## Calculated mean nearest-neighbour distance, elastic constant C12 and elastic constant C33 for crystals of space group P4/mmm

The table below lists 12 crystals of space group P4/mmm with their mean nearest-neighbour distance, elastic constant C12 and elastic constant C33. All of these values come from r2SCAN calculations run in the unnamed code.

| crystal | mean nearest-neighbour distance (Å) | C12 (GPa) | C33 (GPa) |
|---|---|---|---|
| TiAl2Ag | 2.81 | 80 | 168 |
| K3Ta2NbO9 | 2.16 | 82 | 449 |
| HfTiGe2 | 2.65 | 129 | 266 |
| Ba3ZrHf2O9 | 2.26 | 86 | 333 |
| TiAl6W | 2.69 | 118 | 289 |
| Cd2SeS | 2.78 | 54 | 130 |
| TiGa | 2.79 | 71 | 205 |
| TaNb2Ru3 | 2.71 | 186 | 322 |
| TiWC2 | 2.15 | 228 | 784 |
| VAg3 | 2.84 | 96 | 147 |
| TaAl2Ru3 | 2.63 | 140 | 417 |
| Gd4BiSbN4 | 2.54 | 44 | 42 |

The mean nearest-neighbour distance is largest for VAg3 (2.84 Å) and smallest for TiWC2 (2.15 Å). In general, a higher elastic constant C33 comes with a smaller mean nearest-neighbour distance in this table, with some exceptions. One pair that breaks the pattern is TiGa and Gd4BiSbN4. The elastic constant C33 of TiGa is 205 GPa and that of Gd4BiSbN4 is 42 GPa, yet the mean nearest-neighbour distance of TiGa, 2.79 Å, is larger than the 2.54 Å of Gd4BiSbN4. Comparing TiAl2Ag with Cd2SeS likewise goes against the trend. With 168 GPa, TiAl2Ag has a higher elastic constant C33 than Cd2SeS at 130 GPa, but TiAl2Ag ends up with a mean nearest-neighbour distance of 2.81 Å, which is larger than the 2.78 Å we get for Cd2SeS.